# Calculated volume per atom and minimum optical phonon frequency of crystals that contain lanthanum

The table lists volume per atom and minimum optical phonon frequency for 11 crystals that contain lanthanum, all calculated with r2SCAN in the unnamed plane-wave code.

| crystal | volume per atom (Å³) | min. optical phonon at Γ (cm⁻¹) |
|---|---|---|
| LaYO3 (P-6m2) | 20.684 | 94.6 |
| LaCu2Si2 (I4/mmm) | 17.031 | 93.0 |
| LaB2 (I4/mmm) | 19.345 | 124.2 |
| LaNi2Ge2 (I4/mmm) | 17.328 | 22.6 |
| LaNbS4 (I4_1/a) | 25.114 | 60.5 |
| LaTaO4 (C2/c) | 13.819 | 99.2 |
| LaLuIn2O6 (R32) | 13.536 | -162.4 |
| LaPdSn (half-Heusler) | 26.930 | 86.5 |
| LaGe2 (I4_1/amd) | 24.105 | 59.5 |
| La2Si2O7 (P2_1/m) | 14.813 | 57.1 |
| KLaTiO4 (P4/nmm) | 14.186 | 61.4 |

In this table the volume per atom and the minimum optical phonon frequency show no clear relation. For the 5 crystals that contain oxygen, the mean volume per atom comes to 15.408 Å³. The other crystals give a mean of 21.642 Å³. In the phonon table, a negative frequency stands for an imaginary one. Any such entry means that the structure is not stable in this form.